## Calculated mean nearest-neighbour distance and density of crystals that contain silicon

For 13 crystals that contain silicon, I ran revPBE calculations in SIESTA 5.4.2 and collected the mean nearest-neighbour distance and density in the table below.

```
crystal            structure  mean nearest-neighbour distance (Å)  density (g/cm³)
Si3SnO8                  R3m                                1.653             2.26
HfSi2O6                 C222                                1.673             3.50
Si2GeN4                   Pm                                1.775             3.80
HfSiSnO6                  P2                                1.786             3.76
SiGeO4                  Cmmm                                1.838             5.00
GeSiO3      cubic perovskite                                1.968             5.15
Si2GeC                 P-4m2                                2.101             3.71
HfSi5Ge5C                 Cm                                2.287             4.51
Ni4PtSi10               R-3m                                2.375             5.47
Ru4Si3Ge                  R3                                2.426             8.41
HfTi3Si4                  Pm                                2.526             5.71
ZrTiSi4                 Amm2                                2.556             4.39
Ti6TaNbSi8              Fmmm                                2.614             5.34
```

The extremes of the density are Ru4Si3Ge at 8.41 g/cm³ and Si3SnO8 at 2.26 g/cm³. There is a tendency for the mean nearest-neighbour distance to be larger where the density is higher. The trend breaks for GeSiO3 and ZrTiSi4. Although GeSiO3 has the higher density of the two (5.15 g/cm³ and 4.39 g/cm³), its mean nearest-neighbour distance is smaller, at 1.968 Å against 2.556 Å.

Expect slightly low densities here, since revPBE usually gives volumes slightly larger than measured. Whether every one of these crystals can actually be made is not something these calculations tell you. Some are known only on paper.